# Calculated defect formation energy, maximum shift of a host atom and outward shift of the neighbours across point defects in crystals that contain tungsten

The values of defect formation energy, maximum shift of a host atom and outward shift of the neighbours in the table come from PET-MAD-S 1.6 calculations in UPET on 6 point defects in crystals that contain tungsten.

| crystal | crystal structure | defect | defect formation energy (eV) | max. shift of a host atom (Å) | mean outward shift of neighbours (Å) |
|---|---|---|---|---|---|
| WTeSe | – | Se vacancy, sheet, cell of 35 atoms | 3.075 | 0.278 | -0.145 |
| Ta3WN4 | P-6m2 | Ta-on-W antisite, cell of 32 atoms | -2.657 | 0.022 | 0.019 |
| WMoSi2Ge2 | Cmmm | W vacancy, cell of 35 atoms | 2.629 | 0.061 | -0.020 |
| WSiGe | Cmcm | Ge-on-Si antisite, cell of 36 atoms | 0.621 | 0.029 | 0.022 |
| TiW | Cmmm | W vacancy, cell of 31 atoms | 3.545 | 0.149 | -0.056 |
| WP | I4_1md | W vacancy, cell of 35 atoms | 0.158 | 0.082 | -0.071 |

The outward shift of the neighbours reaches its maximum for the Ge-on-Si antisite in WSiGe (0.022 Å) and its minimum for the Se vacancy in WTeSe (-0.145 Å). Crystals with a larger maximum shift of a host atom mostly have a smaller outward shift of the neighbours. An exception is the Ge-on-Si antisite in WSiGe, whose maximum shift of a host atom of 0.029 Å is larger than that of the Ta-on-W antisite in Ta3WN4 (0.022 Å), while its outward shift of the neighbours, 0.022 Å, is larger than that of the Ta-on-W antisite in Ta3WN4, 0.019 Å.

The study treats neutral defects only and takes the pure elements as the source and sink of exchanged atoms.